Crystals of space group I-42m: formation energy and minimum direct gap

The table collects r2SCAN results from VASP for the formation energy and minimum direct gap of 12 crystals of space group I-42m.

<table>
<tr><th>crystal</th><th>formation energy (eV/atom)</th><th>minimum direct gap (eV)</th></tr>
<tr><td>BaZr2PbO6</td><td>-3.1949</td><td>3.91</td></tr>
<tr><td>KHf2BiO6</td><td>-2.9278</td><td>2.86</td></tr>
<tr><td>ScTi2CuO6</td><td>-2.8265</td><td>0.93</td></tr>
<tr><td>KLaSn2O6</td><td>-2.3799</td><td>2.42</td></tr>
<tr><td>Al2SnPbO6</td><td>-2.2387</td><td>1.74</td></tr>
<tr><td>Cs3TaO8</td><td>-1.6054</td><td>3.91</td></tr>
<tr><td>MgGa2SiN4</td><td>-1.0215</td><td>3.54</td></tr>
<tr><td>ZnIn2Se4</td><td>-0.7530</td><td>1.35</td></tr>
<tr><td>InCd2CuS4</td><td>-0.7125</td><td>0.61</td></tr>
<tr><td>GaCd2AuS4</td><td>-0.6247</td><td>0.77</td></tr>
<tr><td>Li2HgSiTe4</td><td>-0.5471</td><td>1.16</td></tr>
<tr><td>CdCu2SnTe4</td><td>-0.2778</td><td>0.16</td></tr>
</table>

The data show a broad trend in which the minimum direct gap is smaller where the formation energy is higher. Compared with ScTi2CuO6, MgGa2SiN4 has a higher formation energy (-1.0215 eV/atom against -2.8265 eV/atom) but a larger minimum direct gap (3.54 eV against 0.93 eV), contrary to the trend. Separating the 3 crystals that contain cadmium from the rest gives mean values of minimum direct gap of 0.51 eV and 2.42 eV, respectively.